Calculations with VASP 6.6.1 at the LAK level have now been completed for 8 crystals that contain carbon, and the table gives their density and volume per atom. Mean atomic masses were taken from the formulas, not from the calculations.

| crystal | structure | mean atomic mass (u) | density (g/cm³) | volume per atom (Å³) |
|---|---|---|---|---|
| WC | WC type | 98 | 15.451 | 10.5 |
| Ge3C5 | P-43m | 35 | 5.464 | 10.6 |
| HfTi6C7 | R-3m | 39 | 6.091 | 10.7 |
| TaNb2VC2N2 | Pm | 59 | 8.940 | 10.9 |
| Ta6NbC7 | R-3m | 90 | 13.182 | 11.4 |
| Ta3NbC4 | Cmmm | 85 | 12.473 | 11.4 |
| Mo6C5 | C2/m | 58 | 8.212 | 11.7 |
| InC | wurtzite | 63 | 5.950 | 17.7 |

Among these crystals, InC has the largest volume per atom (17.7 Å³) and WC the smallest (10.5 Å³). Across these crystals, volume per atom does not follow density in any obvious way. Dividing the mean atomic mass by the volume per atom yields the density. If mass is given in u and volume in Å³, the factor 1.6605 turns it into g/cm³.